**Density and volume per atom of crystals with the Heusler structure that contain gold**

For each of 14 crystals with the Heusler structure that contain gold, the density and volume per atom were calculated with MACE-MPA-0, using MACE, and are entered in the table.

```
crystal  density (g/cm³)  volume per atom (Å³)
Zn2AuPd           11.807                 15.26
MnAlAu2           12.114                 16.31
Sc2AgAu            8.170                 20.06
Ca2AuN             6.036                 20.02
Ga2AuPd           11.176                 16.45
Ni2AuGe           11.873                 13.53
HfAu2Sn           14.050                 20.42
Ni2AuSn           12.167                 14.78
RbKAu2             6.228                 34.56
MnAu2Sn           12.480                 18.88
Zn2NiAu           11.278                 14.22
Ni2AuPb           13.746                 15.75
TbInAu2           12.819                 21.62
LuInAu2           13.726                 20.68
```

Plotted against the volume per atom, the density would show no clear pattern for these entries. To get density in g/cm³: take the mean atomic mass in u, divide by the volume per atom in Å³, and multiply by 1.6605. Split by whether they contain nickel: 4 crystals do, with a mean volume per atom of 14.57 Å³, and the rest average 20.43 Å³.